**Shear modulus, density and bulk modulus of crystals of three elements**

The table below lists shear modulus, density and bulk modulus for 11 crystals of three elements, all calculated with SevenNet-l3i5 in SevenNet 0.13.0.

| crystal | shear modulus (GPa) | density (g/cm³) | bulk modulus (GPa) |
|---|---|---|---|
| MgHg2Te3 (I-4m2) | 11.8 | 6.16 | 34.01 |
| In5As4P (Cm) | 23.4 | 5.18 | 49.75 |
| CeNO4 (I4_1/amd) | 27.7 | 5.04 | 101.62 |
| NbVMo (I4mm) | 28.7 | 8.46 | 186.43 |
| Al8As7P (P3m1) | 31.9 | 3.46 | 68.26 |
| Ni6BiSb5 (R32) | 39.8 | 9.05 | 105.73 |
| GaW3C (Pm-3m) | 48.5 | 14.55 | 231.58 |
| Au2PdPt12 (C2/m) | 51.5 | 19.66 | 228.10 |
| Ce3ZrO8 (Pm-3m) | 75.6 | 6.80 | 187.79 |
| Zr4HfN5 (R-3m) | 122.8 | 8.37 | 244.90 |
| W3P2N (P-62c) | 143.5 | 13.72 | 298.35 |

Of the crystals listed, Au2PdPt12 has the highest density, 19.66 g/cm³, and Al8As7P the lowest, 3.46 g/cm³. The bulk modulus and the density mostly rise together in this table.

Against the trend, CeNO4 combines a higher bulk modulus than MgHg2Te3 (101.62 GPa versus 34.01 GPa) with a lower density (5.04 g/cm³ versus 6.16 g/cm³). Likewise, Ce3ZrO8 has a higher bulk modulus than Ni6BiSb5 (187.79 GPa compared with 105.73 GPa), while its density is lower, at 6.80 g/cm³ against 9.05 g/cm³.